Computed minimum direct gaps for crystals that contain tellurium

I computed the minimum direct gaps for 9 crystals that contain tellurium with LDA, using GPAW, and collect the results in the following table. The structures used here had already been relaxed with r2SCAN+D3(BJ). Unlike the other columns, the mean atomic mass comes from the formula and not from any calculation.

```
crystal             minimum direct gap (eV)  mean atomic mass (u)
TeBr4 (I4_1/amd)                        2.3                    89
In8TeSe6S (Cm)                          0.2                    97
W4TeSe4S3 (P3m1)                        0.7                   106
CdMoTeO6 (P-42_1m)                      3.0                    48
TeI (Aea2)                              1.0                   127
InTe (R3m)                              0.1                   121
W4TeSe4S3 (Cm)                          1.2                   106
Ga3In5Te8 (P3m1)                        0.2                   113
W2TeS3 (C2/m)                           1.3                    99
```

The minimum direct gap is largest for CdMoTeO6, with 3.0 eV, and smallest for InTe, with 0.1 eV. In most cases, the crystal with the larger minimum direct gap has the lower mean atomic mass.

I note an exception in TeI and In8TeSe6S: TeI has the larger minimum direct gap (1.0 eV, against 0.2 eV for In8TeSe6S), while its mean atomic mass of 127 u is higher than the 97 u of In8TeSe6S. Averaged over the 3 crystals that contain indium, the minimum direct gap is 0.2 eV. The remaining crystals average 1.6 eV.